**Densities of states near the Fermi level across crystals of three elements**

Calculated densities of states near the Fermi level for 11 crystals of three elements. Method: MS2. Code: GPAW. Note on geometry. Relaxed earlier with PBEsol, a different method. Mean atomic mass here is a formula value, not an output of the runs.

<table>
<tr><th>crystal</th><th>mean atomic mass (u)</th><th>DOS within 0.2 eV of the Fermi level (states/eV per atom)</th></tr>
<tr><td>Si4GeC3 (Amm2)</td><td>27.63</td><td>0.10</td></tr>
<tr><td>ScReC2 (P6_3/mmc)</td><td>63.80</td><td>0.05</td></tr>
<tr><td>Ta2VN3 (P-62m)</td><td>75.81</td><td>0.17</td></tr>
<tr><td>ZnSnSe2 (R-3m)</td><td>85.51</td><td>0.13</td></tr>
<tr><td>Cu2AgPt (P4/mmm)</td><td>107.51</td><td>0.29</td></tr>
<tr><td>Ta2WN3 (P-62m)</td><td>97.96</td><td>0.48</td></tr>
<tr><td>SiSnPb (P3m1)</td><td>118.00</td><td>0.22</td></tr>
<tr><td>CeRh2P2 (P4/nmm)</td><td>81.58</td><td>0.75</td></tr>
<tr><td>GaPt2Re (Heusler)</td><td>161.52</td><td>1.10</td></tr>
<tr><td>In2BAs3 (P3m1)</td><td>77.54</td><td>0.05</td></tr>
<tr><td>GeSn4C3 (Amm2)</td><td>72.94</td><td>0.10</td></tr>
</table>

Crystals with a higher mean atomic mass mostly have a higher density of states near the Fermi level too. Not without exceptions. One case that does not fit: SiSnPb against CeRh2P2. The mean atomic mass of SiSnPb is higher (118.00 u against 81.58 u). Its density of states near the Fermi level is lower (0.22 states/eV per atom against 0.75 states/eV per atom). Same for In2BAs3 and Si4GeC3. In2BAs3 has the higher mean atomic mass, 77.54 u against 27.63 u. Its density of states near the Fermi level of 0.05 states/eV per atom is still lower than the 0.10 states/eV per atom of Si4GeC3. Split the table. The 3 crystals that contain carbon have a mean density of states near the Fermi level of 0.08 states/eV per atom. The remaining ones have 0.40 states/eV per atom.